Listing of shear modulus and minimum optical phonon frequency for crystals of three elements

The shear modulus and minimum optical phonon frequency of 17 crystals of three elements follow, all computed in VASP with HSE06.

\begin{tabular}{lrrr}
\hline
crystal & structure & shear modulus (GPa) & min. optical phonon at Γ (cm⁻¹) \\
\hline
CsZnSb & P-6m2 & 17 & 53.09 \\
AlAgTe2 & P-4m2 & 18 & 46.17 \\
CsZnAs & P-6m2 & 22 & 60.31 \\
NaBeBi & P6\_3/mmc & 23 & 36.58 \\
CsZnP & P-6m2 & 24 & 65.40 \\
ScInS2 & R-3m & 29 & 46.21 \\
NbRuBi & half-Heusler & 60 & 166.96 \\
TiIrSb & half-Heusler & 77 & 199.71 \\
NbRuAs & half-Heusler & 82 & 209.15 \\
ZrIrSb & half-Heusler & 83 & 176.11 \\
HfIrSb & half-Heusler & 85 & 166.67 \\
NbRuP & half-Heusler & 85 & 254.15 \\
TaIrSn & half-Heusler & 90 & 162.47 \\
TaIrGe & half-Heusler & 93 & 184.34 \\
TaIrSi & half-Heusler & 101 & 204.85 \\
B2AsP & P-4m2 & 156 & 262.89 \\
B2PN & P-4m2 & 232 & 433.28 \\
\hline
\end{tabular}

Across the table, minimum optical phonon frequencies and shear moduli mostly rise together. Compare TiIrSb with TaIrSn: the minimum optical phonon frequency of TiIrSb is higher at 199.71 cm⁻¹ (against 162.47 cm⁻¹), but its shear modulus of 77 GPa is lower than the 90 GPa of TaIrSn. The 3 crystals that contain zinc have a mean shear modulus of 21 GPa, the rest 87 GPa. Going down the group, each step reduces the shear modulus: CsZnP 24 GPa, CsZnAs 22 GPa, CsZnSb 17 GPa.